# Computed values of maximum atomic spin moment and density of states near the Fermi level: films with (100) faces

For each of 6 films with (100) faces, the table gives maximum atomic spin moment and density of states near the Fermi level. The values come from calculations with r2SCAN, carried out in VASP.

```
crystal,crystal structure,film,max. spin moment of an atom (μB),DOS within 0.2 eV of the Fermi level (states/eV per atom)
TiNbO4(100),I-4m2,7.8 Å,0.31,0.258
Ni4Pd(100),C2/m,10.8 Å,0.89,1.034
VO2(100),Pnma,18.5 Å,1.18,0.294
CrO2(100),P4_2/mnm,4.4 Å,2.24,0.201
NbCrO4(100),I-4m2,5.8 Å,2.81,0.088
Sr2FeCuSO3(100),P4/nmm,9.6 Å,4.05,0.112
```

Across the table, the maximum atomic spin moment ranges from 0.31 μB for TiNbO4(100) to 4.05 μB for Sr2FeCuSO3(100). A higher density of states near the Fermi level mostly goes with a smaller maximum atomic spin moment in this set. Against the trend, Ni4Pd(100), although its density of states near the Fermi level (1.034 states/eV per atom) is higher than that of TiNbO4(100) (0.258 states/eV per atom), has a maximum atomic spin moment of 0.89 μB, which is larger than the 0.31 μB of TiNbO4(100).